**Mean nearest-neighbour distance and layer spacing in a set of sheets that contain phosphorus**

Here we look at 14 sheets that contain phosphorus. Their mean nearest-neighbour distance and layer spacing were calculated with PBE+D3(BJ) in GPAW 26.7.0 and are given in the table.

```
crystal                   form  mean nearest-neighbour distance (Å)  layer spacing (Å)
InPN2      parallel, N over In                                1.812               7.20
InP                   4 layers                                2.678               4.25
PtPBr                 2 layers                                2.483               6.04
TaPbPCl               3 layers                                2.540               9.51
GeP                   2 layers                                2.360               6.03
Ge2P2Te               2 layers                                2.428              10.10
TaPC2                 2 layers                                1.950              12.56
Hf2PS2Cl              4 layers                                2.532               5.75
CdHgPCl               2 layers                                2.546               7.03
Hg2PI                 2 layers                                2.620               7.70
Fe2PBr                3 layers                                2.355               5.77
ZrTiP2Cl2             2 layers                                2.498               7.29
MoPBr                 3 layers                                2.496               6.19
B4PN3                 3 layers                                1.513               3.91
```

In this table the layer spacing and the mean nearest-neighbour distance are not related in any clear way.